Maximum zone-centre phonon frequency without LO shift, density and mean nearest-neighbour distance of crystals that contain silicon

We report the maximum zone-centre phonon frequency without LO shift, density and mean nearest-neighbour distance of 16 crystals that contain silicon. The values were obtained from PET-OMat-S calculations in UPET.

```
crystal            max. phonon at Γ, no LO shift (cm⁻¹)  density (g/cm³)  mean nearest-neighbour distance (Å)
SiO2 (P6_222)                                      1167             2.37                                1.623
SiGe5P8 (Pm)                                        485             3.26                                2.330
Si7Pb (Amm2)                                        478             3.72                                2.400
Si4GeSnN8 (Pm)                                     1046             4.15                                1.771
Si5Ge4C5 (Cm)                                       828             4.21                                1.923
Si3Ge4Sn (Pmm2)                                     390             4.33                                2.451
Si6Ge5Sn5 (Cm)                                      394             4.49                                2.504
CdSiAs2 (I-42d)                                     368             4.86                                2.466
Si7Pb3 (I-4m2)                                      491             5.26                                2.528
Zr2Ti2Si3Ge (Pm)                                    403             5.39                                2.566
Si2Ge3Pb2C (Amm2)                                   884             6.09                                2.268
Ti2TaNbSi4 (Pmmm)                                   384             6.48                                2.579
NbW2Si6 (C2/m)                                      413             8.26                                2.642
TaSi2 (P6_222)                                      398             8.93                                2.586
Ni4Pt4Si5Ge3 (Pm)                                   422             9.93                                2.378
Ir4SiGe (R-3m)                                      374            15.38                                2.449
```

Crystals with a higher maximum zone-centre phonon frequency without LO shift tend to have a smaller mean nearest-neighbour distance. NbW2Si6 and CdSiAs2 run against this tendency. NbW2Si6 has the higher maximum zone-centre phonon frequency without LO shift of the two (413 cm⁻¹ against 368 cm⁻¹), yet its mean nearest-neighbour distance is larger (2.642 Å against 2.466 Å). Across the table, the maximum zone-centre phonon frequency without LO shift spans from 368 cm⁻¹ for CdSiAs2 up to 1167 cm⁻¹ for SiO2.